**Calculated band gap, surface energy and ionisation energy for films with (0001) faces that contain oxygen**

Here are 6 films with (0001) faces that contain oxygen with their band gap, surface energy and ionisation energy. The values come from PBEsol calculations run in CP2K 2026.2.

```json
[
  {"crystal": "In2O3(0001)", "crystal structure": "R-3c", "film": "14.5 Å", "band gap (eV)": 1.2, "surface energy (J/m²)": 1.27, "ionisation energy (eV)": 6.5},
  {"crystal": "Al2O3(0001)", "crystal structure": "R-3c", "film": "4.3 Å", "band gap (eV)": 3.5, "surface energy (J/m²)": 1.95, "ionisation energy (eV)": 5.7},
  {"crystal": "AlCoO3(0001)", "crystal structure": "R-3", "film": "8.6 Å", "band gap (eV)": 1.2, "surface energy (J/m²)": 1.61, "ionisation energy (eV)": 6.8},
  {"crystal": "Ga2O3(0001)", "crystal structure": "R-3c", "film": "4.5 Å", "band gap (eV)": 2.3, "surface energy (J/m²)": 1.21, "ionisation energy (eV)": 6.3},
  {"crystal": "GeO2(0001)", "crystal structure": "P3_221", "film": "11.4 Å", "band gap (eV)": 3.3, "surface energy (J/m²)": 0.63, "ionisation energy (eV)": 8.3},
  {"crystal": "AlGaO3(0001)", "crystal structure": "R-3", "film": "8.8 Å", "band gap (eV)": 3.7, "surface energy (J/m²)": 1.20, "ionisation energy (eV)": 6.8}
]
```

Crystals with a higher surface energy mostly have a lower ionisation energy, though not in every case. This does not hold for AlCoO3(0001) and Ga2O3(0001), though: the surface energy of AlCoO3(0001) is higher (1.61 J/m² compared with 1.21 J/m²), yet its ionisation energy is higher than that of Ga2O3(0001) (6.8 eV compared with 6.3 eV). The highest ionisation energy belongs to GeO2(0001) (8.3 eV), the lowest to Al2O3(0001) (5.7 eV).